The table lists the Young's modulus and longitudinal speed of sound of 20 crystals that contain aluminium, as calculated with PBE+D3(BJ) in CP2K 2026.2.

<table>
<tr><th>crystal</th><th>structure</th><th>Young's modulus (GPa)</th><th>longitudinal speed of sound (km/s)</th></tr>
<tr><td>AlN</td><td>wurtzite</td><td>306.6</td><td>10.50</td></tr>
<tr><td>AlP</td><td>rock salt</td><td>143.3</td><td>7.76</td></tr>
<tr><td>Al4AsP3</td><td>Amm2</td><td>118.3</td><td>7.30</td></tr>
<tr><td>Al4SbP3</td><td>P-43m</td><td>105.6</td><td>6.61</td></tr>
<tr><td>Al3As2P</td><td>I-4m2</td><td>110.5</td><td>6.41</td></tr>
<tr><td>Al3As2P</td><td>P3m1</td><td>110.2</td><td>6.41</td></tr>
<tr><td>AlBSbN</td><td>R3m</td><td>154.2</td><td>6.24</td></tr>
<tr><td>AlInP2</td><td>P-4m2</td><td>99.3</td><td>5.86</td></tr>
<tr><td>Al4SbAs2P</td><td>Pm</td><td>100.3</td><td>5.83</td></tr>
<tr><td>AlAs</td><td>wurtzite</td><td>100.8</td><td>5.82</td></tr>
<tr><td>AlAs</td><td>NiAs type</td><td>105.1</td><td>5.53</td></tr>
<tr><td>Al4SbAs3</td><td>Pmm2</td><td>95.5</td><td>5.49</td></tr>
<tr><td>Al3Ga3Sb3As2P</td><td>P31m</td><td>90.2</td><td>4.91</td></tr>
<tr><td>AlGaSbAs</td><td>Pm</td><td>88.2</td><td>4.78</td></tr>
<tr><td>AlInSbP</td><td>P3m1</td><td>74.8</td><td>4.65</td></tr>
<tr><td>AlInB2Sb4</td><td>P-4m2</td><td>88.5</td><td>4.54</td></tr>
<tr><td>AlInSe3</td><td>P6_3/mmc</td><td>58.4</td><td>4.25</td></tr>
<tr><td>AlGaIn2Sb4</td><td>I-4</td><td>64.4</td><td>3.92</td></tr>
<tr><td>MgAlSe2I</td><td>P2/m</td><td>40.6</td><td>3.72</td></tr>
<tr><td>AlInBi2</td><td>P3m1</td><td>45.6</td><td>3.07</td></tr>
</table>

The longitudinal speed of sound ranges from 3.07 km/s for AlInBi2 to 10.50 km/s for AlN. Crystals with a higher Young's modulus tend to have a higher longitudinal speed of sound as well. The tendency does not hold for every pair. For AlBSbN, the Young's modulus is higher than for Al4SbP3 (154.2 GPa and 105.6 GPa), but the longitudinal speed of sound is lower (6.24 km/s and 6.61 km/s). The 6 crystals that contain indium have a mean longitudinal speed of sound of 4.38 km/s, while the others have a mean of 6.24 km/s.

Whether all of these crystals can actually be made is not settled by calculations of this kind, and some exist only on paper.